## Results for sheets that contain selenium: mean nearest-neighbour distance, interlayer binding energy and layer spacing

For 8 sheets that contain selenium, the mean nearest-neighbour distance, interlayer binding energy and layer spacing were calculated with SevenNet-l3i5+D3(BJ). The calculations were performed with SevenNet 0.13.0, and the results are collected in the table.

| crystal | form | mean nearest-neighbour distance (Å) | binding energy of the two layers (J/m²) | layer spacing (Å) |
|---|---|---|---|---|
| Sb2Te2Se | turned 180°, Te over Se | 2.9436 | 0.210 | 11.1330 |
| BiSbTe2Se | parallel, Te over Te | 3.0097 | 0.211 | 11.1483 |
| Ga2SeS | parallel, Se over S | 2.4117 | 0.212 | 8.2610 |
| Sb2TeSe2 | parallel, Se over Te | 2.9041 | 0.214 | 10.8002 |
| In2TeSe | turned 180°, Se over In | 2.7613 | 0.248 | 8.7372 |
| Bi2Se3 | parallel, Se over a deeper Se | 2.9022 | 0.385 | 9.5356 |
| MoSeS | parallel, S over Mo | 2.4501 | 0.512 | 6.1012 |
| MoSe2 | parallel, Se over a hollow | 2.5325 | 0.538 | 6.3654 |

In general, a higher interlayer binding energy is accompanied by a smaller layer spacing. An exception to this trend is Bi2Se3: its interlayer binding energy is higher than that of Ga2SeS (0.385 J/m² vs 0.212 J/m²), yet its layer spacing is larger (9.5356 Å vs 8.2610 Å).

With 0.538 J/m², MoSe2 has the highest interlayer binding energy of all crystals in the table, whereas the interlayer binding energy of Sb2Te2Se is lowest, at 0.210 J/m². Although the interlayer binding energies of BiSbTe2Se and Ga2SeS are almost equal, at 0.211 J/m² and 0.212 J/m², their layer spacings are clearly different, at 11.1483 Å and 8.2610 Å. A mean interlayer binding energy of 0.221 J/m² is obtained for the 4 crystals that contain tellurium, compared with 0.412 J/m² for the rest.